For 6 crystals of space group F222, the lattice parameter a, Young's modulus and lattice parameter b come from calculations with SevenNet-0 in SevenNet. The table collects them.

\begin{tabular}{lrrr}
\hline
crystal & a (Å) & Young's modulus (GPa) & b (Å) \\
\hline
TiVSi4 & 4.672 & 158.7 & 8.04 \\
TiVGe4 & 4.961 & 127.7 & 8.47 \\
TiMoSi2Ge2 & 4.853 & 123.5 & 8.50 \\
HfCoNiSi2 & 5.317 & 125.6 & 9.60 \\
TiNbSi4 & 4.770 & 161.4 & 8.33 \\
ZrVGe4 & 5.013 & 109.3 & 8.64 \\
\hline
\end{tabular}

As a tendency, the Young's modulus is lower in crystals whose lattice parameter b is larger. An exception to the trend: HfCoNiSi2 has a larger lattice parameter b than TiMoSi2Ge2 (9.60 Å against 8.50 Å), but a higher Young's modulus (125.6 GPa against 123.5 GPa). At the top of the range in Young's modulus is TiNbSi4, with 161.4 GPa. At the bottom is ZrVGe4, with 109.3 GPa.